The table below lists the volume per atom, effective electron mass and bulk modulus of 7 crystals of space group F-43m that contain fluorine, as they were calculated with PBEsol in VASP.

```
crystal    volume per atom (Å³)  electron mass (mₑ)  bulk modulus (GPa)
CsKPdF6                    18.1               2.653                  18
CsRbKCrF6                  17.4               2.559                  41
CsKSiF6                    17.3               0.538                  20
CsNaGeF6                   17.0               0.639                  30
TlAgGeF6                   16.8               0.879                  47
KNaGeF6                    15.1               0.661                  36
RbKAlAgF6                  14.9               0.529                  57
```

As a tendency, the bulk modulus decreased across the table as the volume per atom increased. An exception was found in CsRbKCrF6 and CsNaGeF6. Although the volume per atom was larger for CsRbKCrF6 (17.4 Å³) than for CsNaGeF6 (17.0 Å³), the bulk modulus of CsRbKCrF6 was higher: 41 GPa against 30 GPa. Averaged over the 4 crystals that contain caesium, the bulk modulus came to 27 GPa, against 47 GPa for the remaining crystals.